The values of Young's modulus and basal-plane Drude plasma energy in this table are calculated, not measured. They come from PBEsol runs in VASP for 9 crystals of space group P4/mmm.

| crystal | Young's modulus (GPa) | basal-plane Drude plasma energy (eV) |
|---|---|---|
| NaBi | 44 | 8.60 |
| AlRh2Ir | 338 | 6.37 |
| NiPt2Re | 292 | 6.12 |
| Ti2CuW | 160 | 4.86 |
| TaRhRu2 | 392 | 7.08 |
| HfNbSi2 | 141 | 4.25 |
| TaNbSi4 | 333 | 5.73 |
| Ti2CN | 507 | 5.77 |
| NbPtRh2 | 391 | 4.97 |

Of all entries, Ti2CN shows the highest Young's modulus (507 GPa). The lowest Young's modulus belongs to NaBi (44 GPa). The basal-plane Drude plasma energy and the Young's modulus show no clear relation in this table.